## Change in volume per atom and distance to the site's neighbours of tin-doped crystals

Here you find 11 tin-doped crystals with their change in volume per atom and distance to the site's neighbours, all calculated with PBEsol using VASP.

| crystal | crystal structure | defect | change in volume (%) | mean distance to neighbours (Å) |
|---|---|---|---|---|
| ZrTiPt2Si2 | Pmn2_1 | Sn-doped, cell of 24 atoms | 2.756 | 2.737 |
| MgGeN2 | P3m1 | Sn-doped, cell of 36 atoms | 1.801 | 1.962 |
| RbZn4As3 | P4/mmm | Sn-doped, cell of 32 atoms | 0.822 | 2.705 |
| Al4InSb5 | R3m | Sn-doped, cell of 30 atoms | 2.145 | 2.869 |
| Ag3Hg | Cu3Au type | Sn-doped, cell of 32 atoms | 0.548 | 2.928 |
| BaSrTi2O6 | R3m | Sn-doped, cell of 30 atoms | 1.354 | 2.052 |
| Ba2NbFeO6 | Fm-3m | Sn-doped, cell of 40 atoms | −0.289 | 2.088 |
| InSb | zinc blende | Sn-doped, cell of 32 atoms | −0.102 | 2.776 |
| NiCuO4 | Imma | Sn-doped, cell of 24 atoms | 5.037 | 2.086 |
| Mg3SbAs | Pm | Sn-doped, cell of 30 atoms | 1.383 | 2.887 |
| CoGe | P2_13 | Sn-doped, cell of 32 atoms | 1.811 | 2.699 |

Of all entries, Sn-doped NiCuO4 has the largest change in volume per atom, at 5.037 %, and Sn-doped Ba2NbFeO6 the smallest, at −0.289 %. In this table, distance to the site's neighbours and change in volume per atom are not related in any clear way. Sn-doped Ba2NbFeO6 and Sn-doped NiCuO4 have nearly the same distance to the site's neighbours (2.088 Å and 2.086 Å) but clearly different changes in volume per atom (−0.289 % and 5.037 %).